Table of elastic constant C11 and volume per atom for crystals of four elements

For 9 crystals of four elements, the elastic constant C11 and volume per atom were calculated with PET-OMAD-S using UPET. The results are collected in the following table.

```
crystal,C11 (GPa),volume per atom (Å³)
TiTaNb2C4 (I-4m2),578.45,10.733
Ba2Ag2TeC (P-6m2),39.21,26.498
CdCu3Se2S2 (P3m1),81.18,19.818
TiMoSeS (P3m1),239.25,14.999
Zr2Nb2CN3 (P4mm),442.40,11.325
MgZn4GaOs2 (R-3m),232.42,14.031
VWMo2Si8 (I-4m2),414.48,13.121
MgCdTeSe (P4/mmm),97.98,24.091
Na2BeSnSe4 (I-42m),43.50,26.037
```

- As a rule, though not without exceptions, a larger volume per atom is accompanied by a lower elastic constant C11.
- A counterexample is provided by TiMoSeS and MgZn4GaOs2. The former has the larger volume per atom, 14.999 Å³ as opposed to 14.031 Å³, but the higher elastic constant C11, 239.25 GPa as opposed to 232.42 GPa.
- The largest volume per atom in the table belongs to Ba2Ag2TeC (26.498 Å³), whereas the smallest volume per atom is found for TiTaNb2C4 (10.733 Å³).